## Results for point defects in crystals that contain aluminium: defect formation energy and maximum shift of a host atom

Calculations with MACE-MPA-0 in MACE 0.3.16 yield the defect formation energy and maximum shift of a host atom for 9 point defects in crystals that contain aluminium. These values make up the table.

```
crystal     crystal structure                                                                             defect  defect formation energy (eV)  max. shift of a host atom (Å)
NbAl10Mo                  R-3                                                Mo-on-Nb antisite, cell of 48 atoms                           0.1                           0.02
GaAlAs2                    Cm                                  As-on-Ga antisite (site 3 of 3), cell of 36 atoms                           1.4                           0.06
AlGa2InO6                  R3                                  In-on-Ga antisite (site 1 of 2), cell of 40 atoms                           1.3                           0.16
VAlC2                  P6_3mc                                                       Al vacancy, cell of 31 atoms                           4.6                           0.16
AlBN2                    P3m1  N vacancy (next to 1 B), −1% biaxial strain in the (0001) plane, cell of 35 atoms                           3.9                           0.17
AlIn2Cu3O6               C2/m                                  Al-on-Cu antisite (4-fold site), cell of 36 atoms                          −1.5                           0.19
ScAlO3                    R3c                                                        O vacancy, cell of 39 atoms                           6.4                           0.19
ScAlIn4N6                  Cm                                  Al-on-In antisite (site 3 of 4), cell of 36 atoms                          −2.6                           0.24
Al2O3                     R-3                                         Al vacancy (site 2 of 3), cell of 39 atoms                           4.2                           0.40
```

No clear trend links the maximum shift of a host atom to the defect formation energy here. Of all crystals in the table, the Al vacancy in Al2O3 has the largest maximum shift of a host atom, at 0.40 Å. The smallest maximum shift of a host atom belongs to the Mo-on-Nb antisite in NbAl10Mo, at 0.02 Å.

Only neutral defects are treated. The pure elements serve as the source and sink for the atoms exchanged.